## Table of density of states near the Fermi level and defect formation energy for point defects in crystals that contain tungsten

Using VASP with r2SCAN, we computed density of states near the Fermi level and defect formation energy for 8 point defects in crystals that contain tungsten. The values follow.

```
crystal,crystal structure,defect,DOS within 0.4 eV of the Fermi level (states/eV per atom),defect formation energy (eV)
W2Si3Ge,P2/m,"Ge-on-Si antisite (next to 1 Ge, 4 Si and 5 W), cell of 24 atoms",0.13,0.8
NbW2Mo2C5,P3m1,"W-on-Nb antisite, cell of 40 atoms",0.28,0.1
WSiC2,R3m,"C vacancy (3-fold site), cell of 27 atoms",0.29,1.3
Nb4WCN4,P3m1,"N vacancy (site 3 of 4), cell of 39 atoms",0.31,3.8
WB,I4_1/amd,"W vacancy, cell of 31 atoms",0.31,1.3
NbW2Si5Ge,Cm,"Si vacancy (site 5 of 5), cell of 26 atoms",0.33,2.9
Ti5Ru4W,P4/mmm,"W vacancy, cell of 39 atoms",0.45,1.9
WMo,C2/m,"Mo vacancy (next to 4 Mo and 4 W), cell of 23 atoms",0.54,3.4
```

Where the defect formation energy is higher, the density of states near the Fermi level is usually higher too. One case against the tendency is the N vacancy in Nb4WCN4 versus the W vacancy in Ti5Ru4W: defect formation energy 3.8 eV against 1.9 eV, but density of states near the Fermi level 0.31 states/eV per atom against 0.45 states/eV per atom, so the density of states near the Fermi level of the N vacancy in Nb4WCN4 is lower. Of all entries, the N vacancy in Nb4WCN4 has the highest defect formation energy, at 3.8 eV, and the W-on-Nb antisite in NbW2Mo2C5 the lowest, at 0.1 eV. The defects are neutral, and their energies are for atoms exchanged with the pure elements.